## Calculated band gaps of crystals of space group R3m that contain sulfur

The table lists the band gaps of 9 crystals of space group R3m that contain sulfur, calculated with rev-vdW-DF2 in VASP. The structures used here come from an earlier relaxation with PBE+D3(BJ). Of the listed quantities, the mean atomic mass is the one that does not depend on the calculations, since the formula determines it.

| crystal | band gap (eV) | mean atomic mass (u) |
|---|---|---|
| ReSeS | 0.000 | 99.1 |
| GaInS2 | 0.849 | 62.2 |
| MoS2 | 0.734 | 53.4 |
| MoSeS | 0.650 | 69.0 |
| NbSeS | 0.000 | 68.0 |
| WSeS | 0.812 | 98.3 |
| NbS2 | 0.000 | 52.3 |
| WS2 | 0.877 | 82.7 |
| TaS2 | 0.000 | 81.7 |

WS2 and TaS2 almost share a mean atomic mass (82.7 u, 81.7 u), while their band gap values, 0.877 eV and 0.000 eV, lie clearly apart. No clear connection between the mean atomic mass and the band gap can be read from this table.